Calculations with BEEF-vdW, run in VASP, gave the density, lattice parameter a and band gap of 6 crystals of space group P3m1 that contain tellurium, which are listed in the table.

\begin{tabular}{lrrr}
\hline
crystal & density (g/cm³) & a (Å) & band gap (eV) \\
\hline
Cd2Pb2Te3Se & 5.548 & 4.7365 & 1.1 \\
WMo2Te4Se2 & 7.421 & 3.4816 & 0.5 \\
ZnCd5Te6 & 5.342 & 4.6702 & 0.5 \\
MgSnPbTe3 & 6.219 & 4.5083 & 0.3 \\
TaMo2Te4Se2 & 7.261 & 3.5336 & 0.0 \\
NbMo2Te4Se2 & 6.662 & 3.5377 & 0.0 \\
\hline
\end{tabular}

Crystals with a higher density mostly had a smaller lattice parameter a. Cd2Pb2Te3Se did not follow this tendency. Its density was higher than that of ZnCd5Te6 (5.548 g/cm³ against 5.342 g/cm³), yet its lattice parameter a was larger, at 4.7365 Å against 4.6702 Å. Cd2Pb2Te3Se gave the largest lattice parameter a of all the crystals listed (4.7365 Å), and WMo2Te4Se2 gave the smallest lattice parameter a (3.4816 Å).